Below are the maximum shift of a host atom and defect formation energy of 18 titanium vacancies in crystals that contain silicon, all computed with MACE-MPA-0 using MACE 0.3.16.

```
crystal      crystal structure                                                            defect  max. shift of a host atom (Å)  defect formation energy (eV)
Ti3Co3SiGe2                P-6                                      Ti vacancy, cell of 26 atoms                           0.50                          2.68
TiSi2C3                  I-4m2                                      Ti vacancy, cell of 53 atoms                           0.33                          4.95
TiIrSi2                 P2_1/m                                      Ti vacancy, cell of 31 atoms                           0.32                          1.51
TiSiC2                  P6_3mc                                      Ti vacancy, cell of 31 atoms                           0.25                          5.50
Ti4Si3Ge                  Fmmm                        Ti vacancy (site 1 of 2), cell of 31 atoms                           0.22                          1.40
TiTaSi4                   Amm2                                      Ti vacancy, cell of 29 atoms                           0.22                          3.13
TiCoNiSi6                 P3m1                                      Ti vacancy, cell of 35 atoms                           0.22                          2.80
ZrTiSi4                   Amm2                                      Ti vacancy, cell of 29 atoms                           0.19                          3.26
Ti3MoSi4                    Pm                        Ti vacancy (site 1 of 3), cell of 31 atoms                           0.19                          2.60
Ti2Si3Ge                  C222                        Ti vacancy (site 3 of 3), cell of 23 atoms                           0.15                          3.28
Ti2NiPtSi2              Pmc2_1  Ti vacancy (next to 4 Ni, 2 Pt, 5 Si and 4 Ti), cell of 23 atoms                           0.15                          2.92
TiSi2                     Fddd                                      Ti vacancy, cell of 35 atoms                           0.13                          1.84
HfTi7Si8                    Pm                        Ti vacancy (site 6 of 7), cell of 31 atoms                           0.12                          3.15
Ti3MoSi8                  C222                        Ti vacancy (site 2 of 2), cell of 35 atoms                           0.11                          3.24
YTiSi                   P4/nmm                                      Ti vacancy, cell of 23 atoms                           0.11                          1.96
TiPtSi                    Pnma                                      Ti vacancy, cell of 23 atoms                           0.10                          2.84
LuTiSi                  P4/nmm                                      Ti vacancy, cell of 23 atoms                           0.08                          1.97
ZrTiSi2                 Pmc2_1                                      Ti vacancy, cell of 31 atoms                           0.04                          3.17
```

At 0.50 Å, the maximum shift of a host atom of the Ti vacancy in Ti3Co3SiGe2 is the largest in the table. At 0.04 Å, that of the Ti vacancy in ZrTiSi2 is the smallest. Across these crystals, defect formation energy and maximum shift of a host atom do not follow each other in any clear way. Mean maximum shift of a host atom: 0.29 Å for the 3 crystals that contain germanium, 0.17 Å for the others. Each defect is neutral, and its energy counts atoms as exchanged with the pure elements.